Crystals of three elements: densities of states near the Fermi level

The data cover 9 crystals of three elements. Their densities of states near the Fermi level were computed in SIESTA 5.4.2 at the vdW-DF2 level. The crystal structures had been relaxed with r2SCAN+rVV10 before these calculations. Unlike the other columns, the mean atomic mass is fixed by the formula.

```
crystal	structure	DOS within 0.2 eV of the Fermi level (states/eV per atom)	mean atomic mass (u)
HgPbSe2	P-6m2	0.18	141
TlGeTe3	P-31m	0.46	132
CdPbSe2	P-6m2	0.35	119
GaGeTe3	P-31m	0.13	105
TaSi2C3	P3m1	0.33	46
Si2SnC3	P3m1	0.15	35
NbSi2C3	P3m1	0.36	31
ZrSi2C3	P3m1	0.31	31
TiSi2C3	P3m1	0.37	23
```

The density of states near the Fermi level and the mean atomic mass show no clear relation in this table. The density of states near the Fermi level ranges from 0.13 states/eV per atom for GaGeTe3 to 0.46 states/eV per atom for TlGeTe3.